The table lists 9 crystals that contain aluminium with their transverse speed of sound and density of states near the Fermi level. All values were calculated with PBE in the unnamed plane-wave code.

| crystal | structure | transverse speed of sound (km/s) | DOS within 0.2 eV of the Fermi level (states/eV per atom) |
|---|---|---|---|
| GaAlSb2 | C2/m | 2.188 | 0.346 |
| LaAl3Pt | I4mm | 2.563 | 0.504 |
| TiAl2Pt | Heusler | 2.579 | 0.675 |
| Al4CuIr | R-3m | 2.698 | 0.343 |
| TaAlCo2 | P4/mmm | 2.979 | 0.740 |
| Al2CoCu | Heusler | 3.278 | 0.535 |
| TiAlCo2 | P4/mmm | 3.767 | 0.515 |
| Al2RhRu | Heusler | 3.844 | 0.292 |
| Li2TiAl | Heusler | 4.299 | 0.596 |

We see no clear link between the transverse speed of sound and the density of states near the Fermi level in these data. The transverse speed of sound averages 3.548 km/s over the 3 crystals that contain titanium. Over the other crystals it averages 2.925 km/s.